Calculated values of effective hole mass, effective electron mass and mean nearest-neighbour distance for crystals of three elements

For 13 crystals of three elements, the effective hole mass, effective electron mass and mean nearest-neighbour distance were calculated with PBE+U, using VASP. The results are collected in the following table. No calculation was needed for the mean atomic mass, which was obtained from the formula of each crystal.

| crystal | hole mass (mₑ) | electron mass (mₑ) | mean atomic mass (u) | mean nearest-neighbour distance (Å) |
|---|---|---|---|---|
| Hf3TiO8 (Pm-3m) | 0.73 | 1.7 | 59.28 | 2.163 |
| CrGaO3 (R3c) | 2.17 | 1.7 | 33.94 | 1.957 |
| TiSiO4 (Pmn2_1) | 1.72 | 1.2 | 23.32 | 1.849 |
| ZrHf3O8 (Pm-3m) | 0.72 | 0.9 | 62.89 | 2.199 |
| Cu4SO (P-43m) | 0.62 | 0.5 | 50.37 | 1.910 |
| ZnPbS2 (P3m1) | 0.62 | 0.5 | 84.17 | 2.465 |
| Ag4SO (P-43m) | 0.53 | 0.4 | 79.92 | 2.134 |
| TaFeSb (half-Heusler) | 0.94 | 0.3 | 119.52 | 2.565 |
| K2CuSb (Cmcm) | 1.39 | 0.2 | 65.88 | 3.057 |
| HgPbS2 (P3m1) | 0.72 | 0.2 | 117.98 | 2.664 |
| K2LiSb (Cmcm) | 1.51 | 0.2 | 51.72 | 3.146 |
| Zn2SeS (P3m1) | 0.36 | 0.2 | 60.45 | 2.375 |
| MnCdSe2 (Cm) | 0.33 | 0.1 | 81.32 | 2.618 |

The effective electron mass and the mean nearest-neighbour distance largely ran against each other: a larger effective electron mass usually came with a smaller mean nearest-neighbour distance. An exception was found in Hf3TiO8 and Cu4SO. Although the effective electron mass was larger for Hf3TiO8 (1.7 mₑ) than for Cu4SO (0.5 mₑ), the mean nearest-neighbour distance of Hf3TiO8 was larger: 2.163 Å against 1.910 Å.